**Distance to the site's neighbours and change in volume per atom of bismuth-doped crystals that contain selenium: Calculated Values**

Calculated with r2SCAN+D3(BJ) in the unnamed plane-wave code, the distance to the site's neighbours and change in volume per atom of 13 bismuth-doped crystals that contain selenium are collected in the table below.

```
crystal       crystal structure                      defect  mean distance to neighbours (Å)  change in volume (%)
GaInTeSe                    R3m  Bi-doped, cell of 28 atoms                            2.688                 -0.53
GaSe                   P6_3/mmc  Bi-doped, cell of 32 atoms                            2.702                  1.66
NbWSe4                    P-6m2  Bi-doped, cell of 24 atoms                            2.769                  5.59
Mg2Cd3Te3Se2                 Cm  Bi-doped, cell of 30 atoms                            2.834                  0.24
W2Mo2Te7Se                   Pm  Bi-doped, cell of 24 atoms                            2.836                 -1.12
W2Mo2Te5Se3                  Pm  Bi-doped, cell of 24 atoms                            2.843                 -0.44
MoTeSe                    P-6m2  Bi-doped, cell of 24 atoms                            2.863                  0.07
TiSe2                 CdI2 type  Bi-doped, cell of 27 atoms                            2.937                  1.01
ZrTiSe4                    P2/m  Bi-doped, cell of 24 atoms                            2.949                  0.57
Sn2SeS3                    R-3m  Bi-doped, cell of 24 atoms                            3.004                  1.29
ZrSn2SeS5                  P3m1  Bi-doped, cell of 36 atoms                            3.022                  0.99
Sb2Te2Se                   R-3m  Bi-doped, cell of 35 atoms                            3.044                  0.53
NbSe2                  P6_3/mmc  Bi-doped, cell of 54 atoms                            3.094                  0.04
```

Sorting by the change in volume per atom leaves the distance to the site's neighbours without a clear pattern. Of all entries, Bi-doped NbWSe4 reaches the largest change in volume per atom (5.59 %) and Bi-doped W2Mo2Te7Se the smallest (-1.12 %). Of the crystals listed, 6 contain tellurium. Their mean change in volume per atom is -0.21 %, while that of the others is 1.59 %.